### Calculated distance to the site's neighbours and change in volume per atom of point defects in crystals that contain tin

Below are 11 point defects in crystals that contain tin. Their distance to the site's neighbours and change in volume per atom were calculated using GFN1-xTB as implemented in tblite.

```
crystal    crystal structure                                           defect  mean distance to neighbours (Å)  change in volume (%)
Ge11Sn                  P3m1                       Bi-doped, cell of 48 atoms                             2.71                   1.2
Si2GeSn                   Pm  25% Pb, +1.5% biaxial strain in the (010) plane                             2.70                   0.7
Ge11Sn5                 P3m1                                         6.67% Bi                             2.68                   0.4
GeSn             zinc blende                       In-doped, cell of 32 atoms                             2.67                  −0.6
SiSn                    P3m1                                         16.7% Mg                             2.67                   0.1
Sn                  P6_3/mmc                                          3.12% P                             2.62                  −1.6
Si5Ge3Sn2                R3m                                         16.7% As                             2.58                  −0.5
Si3Ge3Sn2                 Cm                       Al-doped, cell of 32 atoms                             2.47                  −1.1
Ge4Sn                   Imm2                                         12.5% As                             2.46                  −1.1
Si7GeSn2                  Cm                                          3.57% B                             2.19                  −2.7
Si5SnC6                   R3                        N-doped, cell of 24 atoms                             1.98                  −0.2
```

On the whole, the distance to the site's neighbours is larger where the change in volume per atom is larger. Compare N-doped Si5SnC6 and Sn with 3.12% P: −0.2 % against −1.6 % for the change in volume per atom, but 1.98 Å against 2.62 Å for the distance to the site's neighbours, so the distance to the site's neighbours of N-doped Si5SnC6 is smaller despite its larger change in volume per atom.